The table below holds calculated values of surface energy and mean nearest-neighbour distance for 13 films that contain selenium. All of them come from PET-OMat-S runs in UPET.

```
crystal,crystal structure,film,surface energy (J/m²),mean nearest-neighbour distance (Å)
Hg5Te3Se2(100),Imm2,9.2 Å,0.09,2.70
Cd2TeSe(100),P4/nmm,4.2 Å,0.18,2.71
Cd5Se4S(100),Imm2,4.3 Å,0.22,2.56
LiAgSe(100),P2_1,12.3 Å,0.23,2.56
CdNiSe2(11-20),R3m,6.1 Å,0.29,2.39
CdSe(110),zinc blende,6.5 Å,0.29,2.64
Cd5SeS4(11-20),R3m,8.3 Å,0.32,2.52
Pb5TeSe4(100),C2/m,12.6 Å,0.32,2.93
MgCd3Se2S2(010),Cm,10.5 Å,0.33,2.52
InCuSeS(010),Cc,8.0 Å,0.35,2.36
CuSe2(100),Pnnm,12.7 Å,0.39,2.41
MgZnSeS(11-20),P3m1,6.1 Å,0.42,2.37
Zr2FeRuSe2(11-20),R3m,8.4 Å,1.07,2.47
```

The surface energy peaks at 1.07 J/m² for Zr2FeRuSe2(11-20) and bottoms out at 0.09 J/m² for Hg5Te3Se2(100). The mean nearest-neighbour distance and the surface energy largely move in opposite directions. Pb5TeSe4(100) and Cd5Se4S(100) go against this tendency: Pb5TeSe4(100) has the larger mean nearest-neighbour distance (2.93 Å against 2.56 Å), yet its surface energy is higher (0.32 J/m² against 0.22 J/m²).